Table of density, minimum direct gap and mean nearest-neighbour distance for crystals of space group Cmce

For 7 crystals of space group Cmce, the table gives the density, minimum direct gap and mean nearest-neighbour distance as calculated with r2SCAN+D3(BJ) in VASP.

```json
[
  {"crystal": "CO2", "density (g/cm³)": 1.80, "minimum direct gap (eV)": 7.77, "mean nearest-neighbour distance (Å)": 1.1669},
  {"crystal": "Se2C", "density (g/cm³)": 3.26, "minimum direct gap (eV)": 2.33, "mean nearest-neighbour distance (Å)": 1.6955},
  {"crystal": "Cl", "density (g/cm³)": 2.25, "minimum direct gap (eV)": 2.72, "mean nearest-neighbour distance (Å)": 1.9998},
  {"crystal": "SnO", "density (g/cm³)": 6.32, "minimum direct gap (eV)": 2.06, "mean nearest-neighbour distance (Å)": 2.1413},
  {"crystal": "Br", "density (g/cm³)": 4.26, "minimum direct gap (eV)": 1.67, "mean nearest-neighbour distance (Å)": 2.3545},
  {"crystal": "BaS2", "density (g/cm³)": 3.71, "minimum direct gap (eV)": 2.36, "mean nearest-neighbour distance (Å)": 2.4614},
  {"crystal": "I", "density (g/cm³)": 5.07, "minimum direct gap (eV)": 1.33, "mean nearest-neighbour distance (Å)": 2.7728}
]
```

Of the crystals in the table, I has the largest mean nearest-neighbour distance, 2.7728 Å, and CO2 the smallest mean nearest-neighbour distance, 1.1669 Å. In most cases, where the minimum direct gap is larger, the mean nearest-neighbour distance is smaller. The tendency does not hold for BaS2 and SnO. Although BaS2 has a larger minimum direct gap (2.36 eV, compared with 2.06 eV), its mean nearest-neighbour distance is larger: 2.4614 Å against 2.1413 Å.